Table of mean nearest-neighbour distance and surface energy for films that contain cobalt

The table lists the mean nearest-neighbour distance and surface energy of 11 films that contain cobalt. All values were calculated with MACE-MPA-0 in MACE 0.3.16.

| crystal | crystal structure | film | mean nearest-neighbour distance (Å) | surface energy (J/m²) |
|---|---|---|---|---|
| FeCoPt2(110) | Pmmm | 8.7 Å | 2.6001 | 1.8 |
| Co2Cu(10-10) | P-3m1 | 10.7 Å | 2.4213 | 2.2 |
| CoRu(001) | Cmcm | 5.9 Å | 2.4274 | 2.5 |
| CoCu3(001) | Cmcm | 7.0 Å | 2.4398 | 1.6 |
| Ta5CoMo4(110) | P4/mmm | 6.8 Å | 2.7072 | 2.6 |
| CoCu(100) | C2/m | 14.4 Å | 2.4308 | 1.6 |
| TiCoCu2(110) | Pmmm | 8.7 Å | 2.4296 | 1.4 |
| ScCoSi(010) | Pnma | 3.9 Å | 2.3131 | 1.8 |
| FeCoB2(100) | Pmn2_1 | 9.0 Å | 1.9421 | 2.7 |
| AlCo(100) | Pmmn | 5.4 Å | 2.4036 | 1.8 |
| Fe2CoNi(100) | I-4m2 | 6.9 Å | 2.4457 | 2.4 |

For these crystals, the surface energy and the mean nearest-neighbour distance appear unrelated. The mean nearest-neighbour distance is largest for Ta5CoMo4(110), with 2.7072 Å. It is smallest for FeCoB2(100), with 1.9421 Å.